We start from 7 crystals of space group Im-3. For each of them the table gives the band gap, lattice parameter a and elastic constant C11, calculated at the PBEsol level with the unnamed code.

```
crystal,band gap (eV),a (Å),C11 (GPa)
CoSb3,0.3,8.9855,205.0
IrAs3,0.2,8.4840,276.1
RhSb3,0.0,9.2478,193.5
IrSb3,0.2,9.2774,215.1
PdSb3,0.0,9.4249,132.9
IrBi3,0.0,9.6696,163.7
FeSb3,0.0,9.0452,188.2
```

The elastic constant C11 ranges from 132.9 GPa for PdSb3 to 276.1 GPa for IrAs3. Compare the elastic constant C11 with the band gap: where one is higher, the other is usually larger too. The tendency does not hold for IrAs3 and CoSb3. The elastic constant C11 of IrAs3 is higher, 276.1 GPa against 205.0 GPa, but its band gap, 0.2 eV, is smaller than that of CoSb3, 0.3 eV. If we take only the 3 crystals that contain iridium, we find a mean elastic constant C11 of 218.3 GPa, compared with 179.9 GPa for all others. In the series CoSb3 205.0 GPa, RhSb3 193.5 GPa, IrSb3 215.1 GPa, one element moves down its group of the periodic table, but the elastic constant C11 neither rises nor falls all the way. As a rule, PBEsol gives band gaps that are smaller than those found in measurements.